The table lists the band gaps of 8 crystals that contain arsenic, calculated with PBE in Quantum ESPRESSO. PBEsol provides the relaxed crystal structures that these calculations start from. The mean atomic mass in the table follows from the formula rather than from the calculations.

```
crystal       structure  band gap (eV)  mean atomic mass (u)
Na2Mg2SbAs         Pmma            1.0                    49
TaNbAsP            Pmm2            0.0                    95
AlBAsN              R3m            0.3                    32
GaIn4As5           Imm2            0.0                    90
In4As3P             R3m            0.0                    89
Al3GaSb2As2          Pm            0.4                    68
KAsO2              Pbcm            3.7                    37
Al3In2Sb2As3        R3m            0.0                    78
```

The mean band gap is 0.0 eV among the 3 crystals that contain indium, compared with 1.1 eV among the others. Crystals with a higher mean atomic mass mostly have a smaller band gap. Na2Mg2SbAs runs against this tendency: its mean atomic mass is higher than that of AlBAsN (49 u against 32 u), yet its band gap is larger (1.0 eV against 0.3 eV).